**How crystals of three elements compare in effective hole mass and band gap**

Here we compare 12 crystals of three elements by their effective hole mass and band gap. Every value comes from an LDA calculation in ABINIT 10.8.3. All calculations start from crystal structures that PBE has already relaxed.

```
crystal         structure  hole mass (mₑ)  band gap (eV)
SrZn2N2             P-3m1           0.178          0.429
CaZn2N2             P-3m1           0.244          0.634
GaBP2                 R3m           0.256          0.394
MgTlH3   cubic perovskite           0.384          0.691
Sc3InN4              Cmmm           0.421          0.699
PbTiO3   cubic perovskite           0.438          1.628
Si5SnC6              P31m           0.664          2.381
RbBiO2               R-3m           1.848          0.780
TiSiO4               Cmmm           1.864          0.997
TiSiO4            P-42_1m           1.895          1.491
NaBiO2               R-3m           2.494          0.928
WSO6                  R-3           2.785          1.897
```

No crystal here has an effective hole mass above that of WSO6, 2.785 mₑ, and none falls below that of SrZn2N2, 0.178 mₑ. Where the band gap is larger, the effective hole mass tends to be larger too. With a band gap of 2.381 eV, Si5SnC6 outranks NaBiO2 at 0.928 eV. Its effective hole mass, however, comes out smaller: 0.664 mₑ for Si5SnC6 against 2.494 mₑ for NaBiO2. Compare PbTiO3 with RbBiO2 and the rule fails again. The band gap is larger for PbTiO3, 1.628 eV rather than 0.780 eV. The effective hole mass, however, is smaller for PbTiO3: 0.438 mₑ, where RbBiO2 has 1.848 mₑ. The mean effective hole mass reaches 1.887 mₑ in the 6 crystals that contain oxygen and 0.358 mₑ in the remaining crystals. LDA tends to give band gaps that are smaller than the measured values.